The table lists 8 crystals of three elements. For each crystal it gives the band gap and minimum optical phonon frequency. All values were calculated with r2SCAN in the unnamed plane-wave code.

```
crystal          band gap (eV)  min. optical phonon at Γ (cm⁻¹)
Ga6SbP5 (P3m1)           0.000                             39.5
HfAlW (P-6m2)            0.000                            -68.6
Cd4Se3S (P3m1)           1.138                             28.3
ScAl3N4 (Pm-3m)          2.582                            260.8
ScTaO4 (C2/c)            4.274                            105.8
Ca2Nb2O7 (C2/m)          4.596                             81.0
ThGeO4 (I4_1/a)          4.880                            111.9
YAlO3 (Pnma)             6.263                            130.2
```

Crystals with a larger band gap mostly have a higher minimum optical phonon frequency as well. This is a tendency, not a strict rule. Compare Ca2Nb2O7 with ScAl3N4. The band gap is larger for Ca2Nb2O7, at 4.596 eV against 2.582 eV. The minimum optical phonon frequency of Ca2Nb2O7, 81.0 cm⁻¹, is nevertheless lower than that of ScAl3N4, 260.8 cm⁻¹. The minimum optical phonon frequency ranges from -68.6 cm⁻¹ to 260.8 cm⁻¹. The low end is HfAlW. The high end is ScAl3N4.

In the phonon table, imaginary frequencies appear with a minus sign. Where one appears, the structure is not stable in this form.